We calculated volume per atom and maximum zone-centre phonon frequency without LO shift for 6 crystals of three elements with PBE, using VASP 6.6.1, and put the results in the table below.

```json
[
  {"crystal": "Al5AsP4 (I-4m2)", "volume per atom (Å³)": 21.368, "max. phonon at Γ, no LO shift (cm⁻¹)": 460.32},
  {"crystal": "ZnSnTe2 (P4/mmm)", "volume per atom (Å³)": 26.483, "max. phonon at Γ, no LO shift (cm⁻¹)": 96.05},
  {"crystal": "PbIF (P4/nmm)", "volume per atom (Å³)": 29.810, "max. phonon at Γ, no LO shift (cm⁻¹)": 268.02},
  {"crystal": "Al4NiCu (P4/mmm)", "volume per atom (Å³)": 15.791, "max. phonon at Γ, no LO shift (cm⁻¹)": 359.33},
  {"crystal": "WMoO6 (Fm-3m)", "volume per atom (Å³)": 13.969, "max. phonon at Γ, no LO shift (cm⁻¹)": 1009.69},
  {"crystal": "MgAgF3 (cubic perovskite)", "volume per atom (Å³)": 12.588, "max. phonon at Γ, no LO shift (cm⁻¹)": 493.06}
]
```

Volume per atom and maximum zone-centre phonon frequency without LO shift mostly pull in opposite directions in this table. Al5AsP4 and Al4NiCu don't follow the trend. The volume per atom of Al5AsP4 is 21.368 Å³, that of Al4NiCu 15.791 Å³, yet Al5AsP4 has the higher maximum zone-centre phonon frequency without LO shift: 460.32 cm⁻¹ against 359.33 cm⁻¹. PbIF has the largest volume per atom here, 29.810 Å³. At the other end is MgAgF3, with 12.588 Å³.